Computed outward shift of the neighbours, defect formation energy and maximum gap near the Fermi level for point defects in crystals that contain copper

For 6 point defects in crystals that contain copper, the outward shift of the neighbours, defect formation energy and maximum gap near the Fermi level were calculated with PBE using the unnamed code. The results are tabulated below.

```
crystal,crystal structure,defect,mean outward shift of neighbours (Å),defect formation energy (eV),max. gap near the Fermi level (eV)
InCuO2,R-3m,"In vacancy, cell of 27 atoms",0.266,5.089,0.8
CsCu2I3,Cmcm,"I vacancy (4-fold site), cell of 23 atoms",-0.173,2.186,1.7
CsCu2Br3,Cmcm,"Cs vacancy, cell of 23 atoms",0.035,3.136,2.0
CdCu2GeSe4,I-42m,"Ge-on-Cu antisite, cell of 32 atoms",0.252,1.541,0.2
CuAsH2O4,Pna2_1,"O vacancy (site 1 of 4), cell of 31 atoms",-0.239,1.193,0.9
AlInCu2O4,P-3m1,"In vacancy, cell of 31 atoms",0.101,4.815,1.0
```

The outward shift of the neighbours mostly rose with the defect formation energy across the table. An exception appeared between the Cs vacancy in CsCu2Br3 and the Ge-on-Cu antisite in CdCu2GeSe4. The defect formation energy was 3.136 eV for the Cs vacancy in CsCu2Br3 and 1.541 eV for the Ge-on-Cu antisite in CdCu2GeSe4, but the outward shift of the neighbours was 0.035 Å and 0.252 Å, so the outward shift of the neighbours of the Cs vacancy in CsCu2Br3 was smaller. The outward shift of the neighbours was largest for the In vacancy in InCuO2, with 0.266 Å, and smallest for the O vacancy in CuAsH2O4, with -0.239 Å. The defects were neutral, and their energies refer to atoms exchanged with the pure elements.